Calculations with G0W0@PBEsol in VASP gave the minimum direct gaps of 17 crystals that contain oxygen, which are collected in this table. The crystal structures had been relaxed with r2SCAN before these calculations. The mean atomic mass was obtained from the formula of each crystal, not from the calculations.

```
crystal,minimum direct gap (eV),mean atomic mass (u)
ZrSiO4 (Cmmm),3.242,31
ZnPt3O6 (Cmmm),1.024,75
LaNbO4 (Cmmm),3.889,49
GeSnO4 (Pnc2),3.079,43
HfO2 (fluorite),5.346,70
CO2 (P3_121),9.312,15
LiTaO3 (R3c),5.574,47
HfSi2O6 (C2),7.835,37
InCuSi2O6 (R3),2.104,33
VAlO4 (Cmmm),1.479,24
HfO2 (rutile),5.605,70
CdGe2SnO7 (C2),3.884,44
Ta3NbO10 (P1),4.584,57
SiO2 (rutile),8.453,20
HfGeO4 (P4/nbm),6.006,53
SnSiO4 (Cmmm),4.276,35
LaAl2BiO6 (P4/mmm),4.575,50
```

No crystal in the table had a minimum direct gap above that of CO2, which was 9.312 eV, or below that of ZnPt3O6, which was 1.024 eV. In this set of crystals, the mean atomic mass gave no clear indication of the minimum direct gap.